Mean nearest-neighbour distance and formation energy of crystals that contain silicon: calculated values

Calculations with PBEsol in VASP gave the mean nearest-neighbour distance and formation energy for 8 crystals that contain silicon, which are tabulated below.

| crystal | mean nearest-neighbour distance (Å) | formation energy (eV/atom) |
|---|---|---|
| Ni2Si (P-62m) | 2.32 | -0.626 |
| CoNiPt6Si8 (Cm) | 2.35 | -0.717 |
| HfNi2Si (Pmma) | 2.42 | -0.641 |
| Pt4Si3Ge (P2_1/m) | 2.43 | -0.681 |
| Ti2PdPtSi4 (Pm) | 2.46 | -0.576 |
| Ru2W3Si10 (C2/m) | 2.51 | -0.420 |
| TaNbSi2Ge2 (Cm) | 2.69 | -0.416 |
| Si3Pb7 (R3m) | 2.75 | 0.424 |

Of the crystals listed, Si3Pb7 had the largest mean nearest-neighbour distance (2.75 Å) and Ni2Si the smallest (2.32 Å). The data showed a general tendency for the mean nearest-neighbour distance to be larger where the formation energy was higher. The tendency did not hold for Ni2Si compared with Pt4Si3Ge: with a higher formation energy (-0.626 eV/atom against -0.681 eV/atom), Ni2Si had a smaller mean nearest-neighbour distance, 2.32 Å against 2.43 Å.